## Calculated values of density, volume per atom and formation energy for crystals of space group I-4m2

For 11 crystals of space group I-4m2, the density, volume per atom and formation energy were calculated with PET-MAD-S 1.6 using UPET 0.3.1. The results are tabulated below. The mean atomic mass in the table was not a calculated result but followed from the formula.

| crystal | density (g/cm³) | volume per atom (Å³) | mean atomic mass (u) | formation energy (eV/atom) |
|---|---|---|---|---|
| Hf2TiTaN4 | 12.23 | 10.89 | 80 | -1.705 |
| SnPb | 8.94 | 30.25 | 163 | 0.126 |
| W2Ge3C5 | 8.69 | 12.33 | 65 | 0.516 |
| LaGa3Pd | 7.77 | 19.44 | 91 | -0.778 |
| LuScAsP | 6.51 | 20.78 | 81 | -1.703 |
| Cd4HgSe5 | 5.98 | 29.04 | 105 | -0.662 |
| AlGa4N5 | 5.58 | 11.18 | 38 | -0.866 |
| Cd3Te2S | 5.46 | 31.68 | 104 | -0.633 |
| In2BAsP2 | 4.96 | 21.06 | 63 | -0.026 |
| TiSeSN2 | 4.31 | 14.39 | 37 | -0.034 |
| Si4SnC5 | 4.25 | 11.38 | 29 | -0.049 |

Where the volume per atom was larger, the mean atomic mass was usually higher too. Against this, TiSeSN2 had a larger volume per atom than Hf2TiTaN4 (14.39 Å³ and 10.89 Å³), while its mean atomic mass was lower (37 u and 80 u).

The comparison of In2BAsP2 with LaGa3Pd also went against the tendency: with the larger volume per atom of the two (21.06 Å³ against 19.44 Å³), In2BAsP2 still had the lower mean atomic mass (63 u against 91 u). The mean volume per atom was 12.15 Å³ for the 3 crystals that contain nitrogen and 22.00 Å³ for all other entries. Cd3Te2S had the largest volume per atom, at 31.68 Å³, and Hf2TiTaN4 the smallest, at 10.89 Å³.